The table below lists the change in volume per atom and distance to the site's neighbours of 13 point defects in crystals that contain indium, all calculated with PBE in VASP.

| crystal | crystal structure | defect | change in volume (%) | mean distance to neighbours (Å) |
|---|---|---|---|---|
| In2SbAs | R3m | 12.5% Se | 1.140 | 2.842 |
| In3Sb2P | P3m1 | Sn-doped, cell of 24 atoms | 1.122 | 2.796 |
| GaIn5As6 | Pm | Pb-doped, cell of 24 atoms | 1.769 | 2.780 |
| In5Sb4As | I-4m2 | 10% Ti | -1.167 | 2.719 |
| InAlSb2 | P3m1 | Si-doped, −1.2% biaxial strain in the (0001) plane, cell of 36 atoms | 0.099 | 2.690 |
| AlGa2InSb4 | Pmm2 | Si-doped, cell of 32 atoms | 0.412 | 2.661 |
| AlGa3InAs5 | R3m | Cd-doped, cell of 30 atoms | 1.093 | 2.631 |
| Ga2In3As2P3 | R3m | Sn-doped, cell of 30 atoms | 1.198 | 2.619 |
| GaInSbP | Pmm2 | As-doped, cell of 32 atoms | -1.402 | 2.589 |
| AlGa2In3N6 | Cm | S-doped, cell of 36 atoms | 3.727 | 2.374 |
| AlInB2P4 | R3m | Zn-doped, cell of 32 atoms | 2.488 | 2.331 |
| AlGa2InO6 | R3 | Ti-doped, cell of 40 atoms | 1.019 | 2.041 |
| Al2InN3 | Cmc2_1 | 8.33% O | 1.285 | 2.027 |

If you compare the change in volume per atom with the distance to the site's neighbours, you will not find a consistent pattern in this table. The 7 crystals that contain aluminium have a mean distance to the site's neighbours of 2.394 Å, while the others average 2.724 Å.